**Formation energy, density and mean nearest-neighbour distance of crystals of space group Cm that contain nitrogen**

Below are 15 crystals of space group Cm that contain nitrogen with their formation energy, density and mean nearest-neighbour distance. I computed every value in the unnamed code at the r2SCAN+rVV10 level.

```
crystal,formation energy (eV/atom),density (g/cm³),mean nearest-neighbour distance (Å)
Zr8C3N5,-1.712,7.0,2.29
YSc2Al3N6,-1.619,4.4,2.01
HfGe5N4O6,-1.236,6.5,1.90
Al3B4N7,-1.050,2.5,1.52
NaCNO,-1.039,2.0,1.49
AlGa2BN4,-0.877,5.0,1.74
Al2B4PN5,-0.862,2.3,1.54
Al2B4AsN5,-0.837,2.7,1.56
Ga2B4AsN5,-0.661,3.6,1.56
AlGa3PN3,-0.628,4.9,2.00
In2B4AsN5,-0.488,4.0,1.62
AlGaIn4N6,-0.457,6.4,2.03
Ga2AsN,-0.374,5.9,2.08
CuCNO,-0.302,3.5,1.37
GaInSbN,-0.032,6.5,2.19
```

On the whole, a higher density goes with a larger mean nearest-neighbour distance in this table. Against this tendency, the mean nearest-neighbour distance of CuCNO (1.37 Å) is smaller than that of Al2B4PN5 (1.54 Å), although CuCNO has a higher density (3.5 g/cm³ against 2.3 g/cm³). The 6 crystals that contain boron have a mean density of 3.4 g/cm³, the others one of 5.2 g/cm³. I find the highest density for Zr8C3N5 (7.0 g/cm³) and the lowest density for NaCNO (2.0 g/cm³).